This table contains 8 films with (101) faces and their mean nearest-neighbour distance and surface energy, each calculated with MEAM in LAMMPS 22 Jul 2025.

```
crystal      crystal structure    film  mean nearest-neighbour distance (Å)  surface energy (J/m²)
Ni2Pd(101)              I4/mmm   5.2 Å                               2.4720                  1.832
TiAl(101)               P4/mmm   6.9 Å                               2.8352                  1.528
FePt(101)               P4/mmm   8.7 Å                               2.6047                  2.322
NiPt(101)               P4/mmm  17.4 Å                               2.6022                  1.659
AlNi(101)            CsCl type  12.2 Å                               2.4901                  1.650
Al3Fe4(101)             I4/mmm   8.7 Å                               2.4879                  1.976
CoPt(101)               P4/mmm  13.1 Å                               2.6074                  1.931
V8Pt(101)               I4/mmm  11.4 Å                               2.5394                  2.694
```

In these data, the mean nearest-neighbour distance gives no clear indication of the surface energy. The mean nearest-neighbour distance ranges from 2.4720 Å for Ni2Pd(101) to 2.8352 Å for TiAl(101).